**Crystals that contain lanthanum and their calculated minimum optical phonon frequency and volume per atom**

This entry collects the minimum optical phonon frequency and volume per atom of 12 crystals that contain lanthanum. The values are results of AM05 calculations performed with SIESTA 5.4.2.

| crystal | min. optical phonon at Γ (cm⁻¹) | volume per atom (Å³) |
|---|---|---|
| SrLa (R-3m) | 49 | 42.077 |
| La3InN (Pm-3m) | 82 | 26.540 |
| Ba2LaNbO6 (C2/m) | 62 | 15.985 |
| LaAg5 (P6/mmm) | 21 | 20.760 |
| LaLuN2 (P4/mmm) | -382 | 15.921 |
| LaBi3 (Cu3Au type) | 74 | 30.956 |
| LaAgSO (P4/nmm) | 49 | 18.236 |
| LaAl3Hg (I4mm) | 57 | 21.227 |
| NaCaLaCl6 (P312) | 30 | 28.216 |
| LaFe2As2 (I4/mmm) | 127 | 16.787 |
| Li3LaBiP (P3m1) | 79 | 20.711 |
| LaPb3 (Cu3Au type) | 55 | 29.782 |

Within this set of crystals, the volume per atom shows no evident dependence on the minimum optical phonon frequency. The highest minimum optical phonon frequency in the table belongs to LaFe2As2 (127 cm⁻¹). The lowest is that of LaLuN2 (-382 cm⁻¹). By convention, an imaginary phonon frequency is reported in the table as a negative value. A structure that shows one is not stable in this form. The present calculations say nothing about whether each of these crystals can be made, and a number of them remain hypothetical.